Summary of formation energy and band gap in crystals of space group P3m1 that contain sulfur

The table lists the formation energy and band gap of 14 crystals of space group P3m1 that contain sulfur, calculated with PBE in Quantum ESPRESSO. The mean atomic mass is not a calculated result but follows from the formula.

| crystal | formation energy (eV/atom) | mean atomic mass (u) | band gap (eV) |
|---|---|---|---|
| Cu6TeS5 | -0.1410 | 56 | 0.00 |
| Cu2SeS | -0.1446 | 60 | 0.00 |
| Cu3Se2S | -0.1491 | 63 | 0.00 |
| Mn3TeS2 | -0.3351 | 59 | 0.00 |
| CdHgSeS | -0.3767 | 106 | 0.00 |
| Zn2CdHg3S6 | -0.4102 | 86 | 0.17 |
| ZnCuSeS | -0.4345 | 60 | 0.00 |
| SnPb2TeS2 | -0.4464 | 121 | 0.28 |
| Zn3CdSe2S2 | -0.6853 | 66 | 0.69 |
| Zn7HgS8 | -0.7161 | 57 | 1.52 |
| MnZn4S5 | -0.7575 | 48 | 0.41 |
| CsLiSO | -0.9493 | 47 | 0.94 |
| RbLiSO | -0.9702 | 35 | 0.90 |
| KLiSO | -1.0147 | 24 | 0.70 |

Broadly, a larger band gap goes with a lower formation energy in this set. Despite a band gap of 1.52 eV, larger than the 0.70 eV of KLiSO, Zn7HgS8 has a formation energy of -0.7161 eV/atom, which is higher than the -1.0147 eV/atom of KLiSO. In the series KLiSO 0.70 eV, RbLiSO 0.90 eV, CsLiSO 0.94 eV, each step down the group brings a rise in band gap. The 3 crystals that contain oxygen have a mean band gap of 0.85 eV, the others 0.28 eV. The band gaps here come from PBE, which usually gives values smaller than measured ones. Whether every one of these crystals can actually be made is not settled by such calculations. Some of them exist only on paper.